### The net spin moment per atom, work function and density of states near the Fermi level of films that contain iron

For 6 films that contain iron I calculated the net spin moment per atom, work function and density of states near the Fermi level with PBEsol, using Quantum ESPRESSO 7.5, and the following table sets out the results.

```
crystal       crystal structure                    film  net moment per atom (μB)  work function (eV)  DOS within 0.2 eV of the Fermi level (states/eV per atom)
FeRh(0001)                    –  9 Å, Fe at the surface                     1.454               4.585                                                      1.614
FeGe(10-10)                   –  7 Å, Ge at the surface                     0.796               4.603                                                      0.811
FeCoNi3(100)                  –  7 Å, Co at the surface                     1.318               4.715                                                      1.375
FeCoNi(010)                Imm2                   3.5 Å                     1.817               4.760                                                      1.508
VAlFeCo(110)              F-43m                   8.0 Å                     0.048               4.782                                                      0.805
MnFe2(001)                 Fmmm                   5.9 Å                     1.772               5.051                                                      1.419
```

Of the crystals in the table, FeCoNi(010) has the largest net spin moment per atom (1.817 μB) and VAlFeCo(110) the smallest (0.048 μB). As a rough rule, the larger the net spin moment per atom, the higher the density of states near the Fermi level, with some exceptions. I would point to FeCoNi(010) and FeRh(0001) as a case that goes against this. Although FeCoNi(010) has the larger net spin moment per atom (1.817 μB, compared with 1.454 μB), its density of states near the Fermi level (1.508 states/eV per atom) is lower than that of FeRh(0001) (1.614 states/eV per atom).